## Data memo: volume per atom, effective hole mass, formation energy and effective electron mass of crystals that contain silver

Below are calculated values of volume per atom, effective hole mass, formation energy and effective electron mass for 14 crystals that contain silver. All calculations used r2SCAN in VASP 6.6.1.

```
crystal               volume per atom (Å³)  hole mass (mₑ)  formation energy (eV/atom)  electron mass (mₑ)
Ag3AsSe3 (R3c)                      23.905           0.468                       −0.14                0.38
Ag3SCl (R3)                         21.561           2.121                       −0.31                0.25
Al2CuAgTe4 (Aem2)                   29.139           0.504                       −0.39                0.17
AlGaAg2Te4 (I-4)                    30.668           0.246                       −0.39                0.11
In2Ag2TeS3 (C2)                     26.669           0.288                       −0.51                0.11
AlGa2Ag3S6 (P31c)                   18.676           0.610                       −0.61                0.38
MgCuAgSiSe4 (I-4)                   23.434           0.426                       −0.62                0.16
AgPbI3 (Cmcm)                       36.889           0.639                       −0.63                0.42
Al2AgAsSe2 (I-4m2)                  24.055           0.401                       −0.68                0.19
Na3AgO (Pm-3m)                      19.244           0.332                       −0.75                0.23
AlAgSeS (I2_12_12_1)                22.764           1.043                       −0.83                0.21
NaAgO (I4/mmm)                      16.971           3.007                       −0.94                0.58
KScAg4O4 (I-4m2)                    15.476           1.882                       −1.05                0.39
TaNbAg2O6 (C2)                      15.906           1.344                       −2.14                0.82
```

Most crystals with a larger effective electron mass also show a larger effective hole mass. AgPbI3 departs from the tendency relative to Ag3SCl: a larger effective electron mass (0.42 mₑ against 0.25 mₑ) with a smaller effective hole mass (0.639 mₑ against 2.121 mₑ). For the 4 crystals that contain oxygen, the mean effective hole mass is 1.641 mₑ, compared with 0.675 mₑ for the others.